Crystals of two elements compared by mean nearest-neighbour distance and Fermi velocity

This table holds 10 crystals of two elements. Each row gives the mean nearest-neighbour distance and Fermi velocity, calculated with LDA in VASP.

\begin{tabular}{lrrr}
\hline
crystal & structure & mean nearest-neighbour distance (Å) & mean Fermi velocity (×10⁵ m/s) \\
\hline
YSc & WC type & 3.27 & 2.6 \\
CoRh & CsCl type & 2.49 & 2.6 \\
CuPt3 & I4/mmm & 2.70 & 2.7 \\
Cr2Al & I4/mmm & 2.41 & 2.8 \\
MnNi & CsCl type & 2.45 & 2.9 \\
TaC & WC type & 2.25 & 3.9 \\
NbZn3 & Cu3Au type & 2.72 & 5.6 \\
NbMo & Cmmm & 2.75 & 8.1 \\
TaW2 & Fmmm & 2.71 & 8.3 \\
InSb & I-4m2 & 2.98 & 12.3 \\
\hline
\end{tabular}

We find no clear link between the mean nearest-neighbour distance and the Fermi velocity in these crystals.